**Crystals of space group P-6m2 compared by band gaps**

For 9 crystals of space group P-6m2, the table gives the band gaps as calculated with G0W0@PBE in ABINIT. All crystal structures are relaxed beforehand with PBE. We take the mean atomic mass from the formula, so it does not depend on the calculations.

| crystal | band gap (eV) | mean atomic mass (u) |
|---|---|---|
| RbPb2PBr2 | 0.648 | 115.1 |
| La2Se2S | 1.992 | 93.6 |
| CsBa2AsCl2 | 1.774 | 92.2 |
| CsBa2PCl2 | 2.125 | 84.9 |
| Ag3BrCl2 | 1.910 | 79.1 |
| LiInO2 | 1.548 | 38.4 |
| Na3BrCl2 | 6.466 | 36.6 |
| YBe2N2Cl | 2.634 | 28.4 |
| LiScO2 | 5.288 | 21.0 |

With 6.466 eV, Na3BrCl2 tops the table in band gap, and RbPb2PBr2 comes last with 0.648 eV. The mean atomic mass mostly decreases as the band gap increases: a larger band gap usually comes with a lower mean atomic mass. The tendency does not hold for La2Se2S and LiInO2. With a band gap of 1.992 eV, La2Se2S exceeds LiInO2 (1.548 eV) in this respect, but its mean atomic mass of 93.6 u is higher than that of LiInO2, which is 38.4 u.